This table collects calculated density of states near the Fermi level, maximum shift of a host atom, defect formation energy and outward shift of the neighbours for 13 point defects in crystals that contain zirconium, obtained with PBEsol in Quantum ESPRESSO 7.5.

| crystal | crystal structure | defect | DOS within 0.4 eV of the Fermi level (states/eV per atom) | max. shift of a host atom (Å) | defect formation energy (eV) | mean outward shift of neighbours (Å) |
|---|---|---|---|---|---|---|
| ZrHfAl4C5 | R3m | Hf-on-Al antisite (site 2 of 4), cell of 33 atoms | 0.13 | 0.14 | -0.457 | 0.09 |
| ZrHf2CN2 | P3m1 | Zr vacancy, cell of 23 atoms | 0.16 | 0.11 | 5.049 | 0.08 |
| Zr2Al4C5 | R-3m | C vacancy (next to 3 Al and 3 Zr), cell of 32 atoms | 0.16 | 0.16 | 0.728 | 0.13 |
| Zr2Hf2C3N | R-3m | Hf-on-Zr antisite, cell of 32 atoms | 0.17 | 0.02 | -0.123 | -0.02 |
| ZrSi2 | Cmcm | Zr vacancy, cell of 29 atoms | 0.24 | 0.22 | 1.586 | -0.13 |
| ZrNbC2 | R-3m | C vacancy, cell of 27 atoms | 0.28 | 0.11 | 0.511 | 0.09 |
| ZrNbW2N4 | Pmm2 | N vacancy (next to 2 Nb, 3 W and 1 Zr), cell of 31 atoms | 0.30 | 0.08 | 1.803 | -0.04 |
| Zr2CuSe4 | spinel | Cu vacancy, cell of 27 atoms | 0.34 | 0.06 | -0.316 | -0.05 |
| ZrTiN2 | R-3m | N vacancy (next to 6 Zr), cell of 31 atoms | 0.37 | 0.04 | 3.404 | 0.04 |
| Ba3ZrRu2O9 | P6_3/mmc | Ru vacancy, cell of 29 atoms | 0.53 | 0.53 | 4.440 | 0.10 |
| ZrZnNi4 | F-43m | Ni vacancy, cell of 23 atoms | 0.70 | 0.08 | 1.659 | -0.06 |
| ZrNi2 | cubic Laves | Ni-on-Zr antisite, cell of 24 atoms | 0.89 | 0.33 | -1.606 | -0.05 |
| Zr3ZnCu2 | Fd-3m | Cu-on-Zr antisite, cell of 24 atoms | 0.97 | 0.11 | 0.555 | -0.05 |

Within this table, the outward shift of the neighbours cannot be read from the maximum shift of a host atom. The mean maximum shift of a host atom is 0.06 Å for the 4 crystals that contain nitrogen and 0.19 Å for the others. Only neutral defects are included. Atoms added or removed are exchanged with the pure elements.